### Comparison of band gaps across crystals that contain magnesium

For 8 crystals that contain magnesium, the band gaps were calculated with SCAN in VASP. The results follow. All structures had been relaxed with PBE before these calculations. The mean atomic mass follows directly from each formula and is not a calculated quantity.

```
crystal,mean atomic mass (u),band gap (eV)
MgCO3 (Pnma),17,5.23
MgZnO2 (Cm),30,2.32
SrMgF4 (P4/mmm),31,6.24
MgZnGe2O6 (R3),33,3.24
MgZn2O3 (Cm),34,1.81
MgCo3C (Pm-3m),43,0.00
MgPbO3 (R3c),56,1.07
Mg2Sn2PbS5 (I4/mmm),65,0.18
```

The largest band gap in the table belongs to SrMgF4 (6.24 eV), the smallest to MgCo3C (0.00 eV). A larger band gap generally goes with a lower mean atomic mass. Compare SrMgF4 and MgCO3. The band gap is larger for SrMgF4 (6.24 eV) than for MgCO3 (5.23 eV), while the mean atomic mass is higher for SrMgF4 (31 u) than for MgCO3 (17 u).